For 14 phosphorus-doped crystals, the maximum gap near the Fermi level, change in volume per atom and distance to the site's neighbours were calculated with rev-vdW-DF2 in VASP and are given below.

```
crystal      crystal structure                     defect  max. gap near the Fermi level (eV)  change in volume (%)  mean distance to neighbours (Å)
Sn2SeS3                   P3m1  P-doped, cell of 24 atoms                                 0.2                -2.381                            2.598
W2TeSe2S                  P3m1  P-doped, cell of 24 atoms                                 0.2                -1.163                            2.425
W3MoSe4S4                   Pm  P-doped, cell of 24 atoms                                 0.3                -0.626                            2.422
PbSb2Te4                  R-3m  P-doped, cell of 28 atoms                                 0.4                -2.488                            2.689
GeBi2Sb2Te7              P-3m1  P-doped, cell of 36 atoms                                 0.4                -2.032                            2.820
WTeSe                    P-6m2  P-doped, cell of 24 atoms                                 0.4                -1.327                            2.440
GeBiSbTe4                  R3m  P-doped, cell of 28 atoms                                 0.4                -2.522                            2.744
WMoSe2S2                 P-6m2  P-doped, cell of 24 atoms                                 0.5                -0.873                            2.435
Sb2Se3                    Pnma  P-doped, cell of 40 atoms                                 0.7                -0.582                            2.631
W2Se3S                    P3m1  P-doped, cell of 24 atoms                                 0.7                -1.317                            2.435
W2SeS3                      Cm  P-doped, cell of 36 atoms                                 0.8                -0.864                            2.433
GeS                       Pnma  P-doped, cell of 32 atoms                                 0.9                -1.132                            2.441
SiSe2                     Ibam  P-doped, cell of 36 atoms                                 0.9                -0.885                            2.244
AlClO                     Pmmn  P-doped, cell of 24 atoms                                 3.0                 5.496                            2.403
```

- Of all entries, the change in volume per atom is largest for P-doped AlClO, at 5.496 %, and smallest for P-doped GeBiSbTe4, at -2.522 %.
- Where the change in volume per atom is larger, the distance to the site's neighbours is usually smaller.
- P-doped Sb2Se3 has a larger change in volume per atom than P-doped W2TeSe2S, -0.582 % against -1.163 %, but a larger distance to the site's neighbours, 2.631 Å against 2.425 Å. This runs against the trend.